This table covers 7 films that contain selenium. For each it gives ionisation energy, electron affinity and minimum direct gap, as calculated with RPBE using GPAW. The structures were not relaxed with the method used here. They were relaxed with r2SCAN first.

| crystal | crystal structure | film | ionisation energy (eV) | electron affinity (eV) | minimum direct gap (eV) |
|---|---|---|---|---|---|
| Hg2TeSe(11-20) | R3m | 6.9 Å | 4.9 | 4.136 | 0.79 |
| HfTiSe4(010) | P2_1/m | 7.7 Å | 5.8 | 5.016 | 0.92 |
| PbSe(110) | rock salt | 8.8 Å | 4.5 | 3.333 | 1.25 |
| HfSe2(001) | P2_1/c | 6.6 Å | 6.0 | 4.549 | 1.49 |
| SnPb2Se3(100) | Immm | 4.3 Å | 4.4 | 2.999 | 1.59 |
| ZnHgSe2(11-20) | P3m1 | 6.2 Å | 5.6 | 3.984 | 1.60 |
| Li2Se(110) | antifluorite | 8.5 Å | 5.0 | 1.508 | 3.46 |

In general, the larger the minimum direct gap, the smaller the electron affinity. HfTiSe4(010) and Hg2TeSe(11-20) go against this. The minimum direct gap of HfTiSe4(010) is larger, 0.92 eV against 0.79 eV. Yet its electron affinity is larger, 5.016 eV against 4.136 eV.